## Calculated transverse speed of sound and shear modulus of crystals of two elements

The table below lists the transverse speed of sound and shear modulus of 15 crystals of two elements, as calculated with PET-OMat-S in UPET.

```
crystal            transverse speed of sound (km/s)  shear modulus (GPa)
Cu3Se2 (P4mm)                                 1.639                 18.3
Y3Ag4 (R-3)                                   1.734                 21.3
MgAu (CsCl type)                              1.787                 32.5
NiAg (P-3m1)                                  1.948                 36.5
TiW4 (C2/m)                                   2.360                 89.9
FeMo2 (P-3m1)                                 2.582                 63.4
Cu4Ru (R-3m)                                  2.599                 64.4
SiSn (I2_12_12_1)                             2.745                 33.3
Fe3Ge2 (P-6m2)                                2.864                 62.3
Fe7Ni (C2/m)                                  3.036                 74.9
CrFe3 (P-6m2)                                 3.323                 95.1
Al3Rh (R-3m)                                  3.331                 54.8
Zr8N5 (P-4m2)                                 3.487                 82.7
TiN (rock salt)                               5.360                153.3
SiO2 (P4_2/mnm)                               6.828                192.6
```

No crystal in the table exceeds SiO2 in transverse speed of sound, which reaches 6.828 km/s there, and none falls below Cu3Se2, at 1.639 km/s. As a rule, though not always, the crystals whose transverse speed of sound is higher are also those whose shear modulus is higher. Compare Al3Rh with TiW4. The transverse speed of sound of Al3Rh is 3.331 km/s, that of TiW4 2.360 km/s, and yet the shear modulus of Al3Rh (54.8 GPa) is lower than that of TiW4 (89.9 GPa).